**Results for germanium-doped crystals that contain phosphorus: substitution energy and change in volume per atom**

Below are the substitution energy and change in volume per atom of 10 germanium-doped crystals that contain phosphorus, all calculated with MACE-MPA-0 in MACE 0.3.16.

| crystal | crystal structure | defect | substitution energy (eV) | change in volume (%) |
|---|---|---|---|---|
| GaP | wurtzite | Ge-doped, cell of 36 atoms | 1.1 | 0.91 |
| Al3In2AsP4 | R3m | Ge-doped, cell of 40 atoms | 0.9 | -0.97 |
| WP2 | Cmc2_1 | Ge-doped, cell of 36 atoms | 1.1 | 0.72 |
| BP | I-4m2 | Ge-doped, +1.5% biaxial strain in the (001) plane, cell of 32 atoms | 2.0 | 2.39 |
| AlGaInP3 | Imm2 | Ge-doped, cell of 30 atoms | 1.3 | 0.67 |
| Al2AsP | P3m1 | Ge-doped, cell of 36 atoms | 0.8 | -0.54 |
| AlInP2 | P-4m2 | Ge-doped, cell of 32 atoms | 1.7 | 0.54 |
| Al5As4P | R3m | Ge-doped, cell of 40 atoms | 1.7 | 1.21 |
| Al4As3P | Pmm2 | Ge-doped, −2.4% biaxial strain in the (001) plane, cell of 32 atoms | 1.9 | 1.13 |
| Ga2InP3 | I-4m2 | Ge-doped, cell of 30 atoms | 1.3 | 0.26 |

Looking at change in volume per atom, Ge-doped BP comes out highest at 2.39 % and Ge-doped Al3In2AsP4 lowest at -0.97 %. On the whole, the substitution energy rises with the change in volume per atom in this table. Against this, Ge-doped GaP has a larger change in volume per atom than Ge-doped AlInP2 (0.91 % against 0.54 %), while its substitution energy is lower: 1.1 eV against 1.7 eV. The 4 crystals that contain indium have a mean change in volume per atom of 0.13 %, and the others one of 0.97 %. The defect energies are for neutral defects, with atoms exchanged with the pure elements.